Maximum shift of a host atom and maximum gap near the Fermi level for a set of oxygen interstitials in crystals that contain carbon

PBE calculations in VASP 6.6.1 give the maximum shift of a host atom and maximum gap near the Fermi level of the 6 oxygen interstitials in crystals that contain carbon listed here.

```
crystal,crystal structure,defect,max. shift of a host atom (Å),max. gap near the Fermi level (eV)
ZrC,zinc blende,"O interstitial, cell of 33 atoms",0.139,0.475
LiBC,P6_3/mmc,"O interstitial, cell of 55 atoms",0.265,0.801
Si3SnC4,R3m,"O interstitial, cell of 33 atoms",0.395,0.264
SiC,P6_3mc,"O interstitial, −0.75% biaxial strain in the (0001) plane, cell of 33 atoms",0.470,1.641
TiSiC2,P3m1,"O interstitial, cell of 37 atoms",0.547,0.997
SiCO4,C222_1,"O interstitial, cell of 25 atoms",0.675,4.976
```

The maximum shift of a host atom ranges from 0.139 Å for the O interstitial in ZrC to 0.675 Å for the O interstitial in SiCO4. Crystals with a larger maximum shift of a host atom mostly have a larger maximum gap near the Fermi level as well. Against this tendency, the O interstitial in Si3SnC4 has a larger maximum shift of a host atom than the O interstitial in ZrC (0.395 Å against 0.139 Å) and yet a smaller maximum gap near the Fermi level (0.264 eV against 0.475 eV).